## Computed formation energy and volume per atom for crystals that contain arsenic

What the table holds is the formation energy and volume per atom of 12 crystals that contain arsenic, and every value comes from a PET-MAD-S 1.6 calculation run in UPET.

```
crystal,structure,formation energy (eV/atom),volume per atom (Å³)
Ba2CdAs2,Cmc2_1,-1.18,32.8
Al2In6Sb2As5P,Imm2,-0.36,28.2
Al2In2SbAs3,C2,-0.42,27.0
AlGaIn2SbAs3,Pm,-0.35,27.0
LaAsSe3,P2_1/m,-1.23,25.8
Ga5Sb2As3,Cm,-0.34,25.1
AlGa2SbAs2,Imm2,-0.38,24.9
ZnPtAs2,R3m,-0.10,21.9
Ga4AsP3,P3m1,-0.48,20.9
TaNbAs2,Pc,-0.71,17.5
Ta2Nb2AsP3,Cm,-0.97,16.3
Al2B3As2P3,Imm2,-0.23,15.7
```

If we look down the volume per atom column, Ba2CdAs2 has the largest volume per atom, 32.8 Å³, while Al2B3As2P3 has the smallest volume per atom, 15.7 Å³. There is no obvious connection in this table between the formation energy of a crystal and its volume per atom. Split the table into the 3 crystals that contain indium and the others, and the mean volume per atom is 27.4 Å³ for the first group and 22.3 Å³ for the second.